For 18 crystals of space group Pnma, the table gives the minimum direct gaps. These are calculated values, obtained with HSE06@PBE in GPAW. We took the structures as relaxed with PBE and did not relax them again. The mean atomic mass is included for reference and follows from the formula, not from any calculation.

| crystal | mean atomic mass (u) | minimum direct gap (eV) |
|---|---|---|
| BiSeCl | 108 | 2.3 |
| SrSnSe3 | 89 | 0.8 |
| SrCaSn | 82 | 0.7 |
| ZrPbS3 | 79 | 2.3 |
| InBiO3 | 74 | 3.6 |
| AgS | 70 | 1.7 |
| SrCaGe | 67 | 0.9 |
| KNaTe | 63 | 2.7 |
| SrSnS3 | 61 | 1.4 |
| LaInO3 | 60 | 4.0 |
| Sr2WO5 | 55 | 4.6 |
| SrSnO3 | 51 | 3.1 |
| LaF3 | 49 | 10.3 |
| TaAsO5 | 48 | 4.9 |
| LiTaO3 | 47 | 4.3 |
| Mg2SnS4 | 42 | 3.1 |
| BaCO3 | 39 | 6.1 |
| Li3NO4 | 12 | 7.5 |

The mean atomic mass and the minimum direct gap tend to move in opposite directions, so a higher mean atomic mass usually comes with a smaller minimum direct gap. One exception is Sr2WO5, with a mean atomic mass of 55 u and a minimum direct gap of 4.6 eV, compared with Mg2SnS4, with a mean atomic mass of 42 u and a minimum direct gap of 3.1 eV. Its mean atomic mass is higher, but its minimum direct gap is larger. Comparing InBiO3 with SrSnS3 gives a further exception. The mean atomic mass is higher for InBiO3 (74 u against 61 u), but the minimum direct gap of InBiO3 is larger (3.6 eV against 1.4 eV). Taking only the 6 crystals that contain strontium, the mean minimum direct gap is 1.9 eV. The remaining crystals average 4.4 eV.